# Crystals that contain zinc: formation energy and mean nearest-neighbour distance

Listed below are the formation energy and mean nearest-neighbour distance of 13 crystals that contain zinc, as calculated in MACE with MACE-MPA-0.

<table>
<tr><th>crystal</th><th>formation energy (eV/atom)</th><th>mean nearest-neighbour distance (Å)</th></tr>
<tr><td>Zn4SiGe2SnN8 (P1)</td><td>-0.325</td><td>1.90</td></tr>
<tr><td>Mg2ZnO3 (Cmc2_1)</td><td>-2.374</td><td>1.99</td></tr>
<tr><td>MgZn2SnO4 (Cm)</td><td>-1.662</td><td>2.03</td></tr>
<tr><td>Zn2CdO3 (P31m)</td><td>-1.406</td><td>2.03</td></tr>
<tr><td>Sc2ZnSnO6 (P-6m2)</td><td>-2.485</td><td>2.04</td></tr>
<tr><td>ZnCdO2 (Pmc2_1)</td><td>-1.348</td><td>2.06</td></tr>
<tr><td>ZnSiCS (P3m1)</td><td>-0.112</td><td>2.06</td></tr>
<tr><td>Zn2CdSnO4 (P3m1)</td><td>-1.293</td><td>2.10</td></tr>
<tr><td>Zn2CdO3 (I4/mmm)</td><td>-1.268</td><td>2.13</td></tr>
<tr><td>ZnSn5O6 (Cm)</td><td>-1.376</td><td>2.14</td></tr>
<tr><td>SrYTaZnO6 (F-43m)</td><td>-2.744</td><td>2.15</td></tr>
<tr><td>ZnSnAs2 (I-42d)</td><td>-0.199</td><td>2.53</td></tr>
<tr><td>ZrZnTl2S4 (C2/m)</td><td>-0.855</td><td>2.64</td></tr>
</table>

There is no evident relation in this table between the mean nearest-neighbour distance of a crystal and its formation energy.